# Table of band gaps: crystals that contain oxygen

CP2K calculations with revPBE+D3(BJ) gave the band gaps of the 12 crystals that contain oxygen set out in the table. The crystal structures had been relaxed beforehand with r2SCAN. No calculation was needed for the mean atomic mass, which is fixed by the formula. Expect the revPBE+D3(BJ) band gaps to fall short of measured values, as they usually do.

| crystal | structure | mean atomic mass (u) | band gap (eV) |
|---|---|---|---|
| Mg2ZnHgO4 | Amm2 | 47 | 0.718 |
| SrAl2SnO6 | I-42m | 36 | 1.027 |
| AlInPO5 | P1 | 32 | 3.137 |
| In2PO5 | P-1 | 43 | 2.309 |
| Al3InP2O10 | P1 | 26 | 3.721 |
| KAg2AsO4 | I-42m | 49 | 0.411 |
| AlIn3P2O10 | P1 | 37 | 2.530 |
| CaAl2SnO6 | R32 | 31 | 1.279 |
| Al2PO5 | P-1 | 21 | 3.716 |
| AlInO3 | Cm | 38 | 2.175 |
| Al2SnPbO6 | I-42m | 48 | 0.383 |
| Na2CO3 | C2/m | 18 | 4.480 |

The largest band gap in the table belongs to Na2CO3 (4.480 eV), and the smallest to Al2SnPbO6 (0.383 eV). On the whole, crystals with a larger band gap have a lower mean atomic mass. The tendency is not without exceptions. In2PO5 goes against this: its band gap is larger than that of SrAl2SnO6 (2.309 eV against 1.027 eV), yet its mean atomic mass is higher (43 u against 36 u). Taking only the 3 crystals that contain tin gives a mean band gap of 0.896 eV. The rest of the table gives 2.577 eV.